# Point defects in crystals that contain phosphorus: maximum atomic spin moment and maximum gap near the Fermi level

For 6 point defects in crystals that contain phosphorus, the following table gives the maximum atomic spin moment and maximum gap near the Fermi level as calculated with PBEsol+D3 in SIESTA 5.4.2. Before these calculations, the crystal structures are relaxed with r2SCAN.

| crystal | crystal structure | defect | max. spin moment of an atom (μB) | max. gap near the Fermi level (eV) |
|---|---|---|---|---|
| BPO4 | I-4 | B-on-P antisite, cell of 30 atoms | 0.426 | 6.6 |
| Sr3P2O8 | R-3m | Sr vacancy (6-fold site), cell of 51 atoms | 0.132 | 5.5 |
| Mg2InPN4 | Pmn2_1 | Ge-doped, cell of 64 atoms | 0.281 | 1.4 |
| SiP | – | Si-on-P antisite (site 1 of 3), sheet, cell of 36 atoms | 0.576 | 1.1 |
| MgSiP2O8 | Amm2 | P vacancy (site 2 of 2), cell of 23 atoms | 0.785 | 3.2 |
| AlIn2As2P | Imm2 | In vacancy, cell of 29 atoms | 0.334 | 0.6 |

The maximum atomic spin moment ranges from 0.132 μB for the Sr vacancy in Sr3P2O8 to 0.785 μB for the P vacancy in MgSiP2O8. We find no clear connection between the maximum atomic spin moment and the maximum gap near the Fermi level of these crystals.